# Calculated surface energy and work function for films with (100) faces that contain nitrogen

For 19 films with (100) faces that contain nitrogen, the surface energy and work function were calculated with PBE in CP2K. The results are listed in the table below.

```
crystal,crystal structure,film,surface energy (J/m²),work function (eV)
NaYZnN2(100),I4mm,5.3 Å,1.3,3.366
YSc5N6(100),C2/m,20.6 Å,1.3,3.825
Zr5HfN6(100),C2/m,20.7 Å,1.5,2.204
Ti4NbN5(100),I4/m,13.5 Å,1.7,2.931
TiVW2N2(100),Imm2,8.4 Å,2.0,3.818
Sc3In2N5(100),C2/m,14.0 Å,2.1,5.073
Zr2Hf3N5(100),C2/m,18.6 Å,2.5,4.101
Hf4CN(100),Cmmm,7.6 Å,2.6,3.711
VWN2(100),Imm2,8.5 Å,2.6,4.486
ZrHfCN(100),Pmn2_1,6.4 Å,2.7,3.397
Ti2N(100),rutile,7.4 Å,2.7,3.105
Nb2CN(100),Imm2,4.5 Å,2.8,3.973
Sc5AlN6(100),C2/m,4.7 Å,2.9,3.178
TaVN(100),P4/nmm,6.1 Å,3.0,3.834
TaNbN2(100),Amm2,4.4 Å,3.0,4.121
YSc4N5(100),C2/m,4.7 Å,3.1,3.796
Zr4Hf2C3N3(100),C2/m,4.9 Å,3.3,3.306
Sc4AlN5(100),C2/m,13.6 Å,3.3,3.181
Al4GaN5(100),C2/m,12.6 Å,3.9,5.200
```

YSc5N6(100) and YSc4N5(100) have nearly the same work function (3.825 eV and 3.796 eV) but clearly different surface energies (1.3 J/m² and 3.1 J/m²). The table shows no clear relation between work function and surface energy. Of the crystals in the table, 3 contain aluminium. Their mean surface energy is 3.4 J/m², against 2.4 J/m² for the remaining crystals.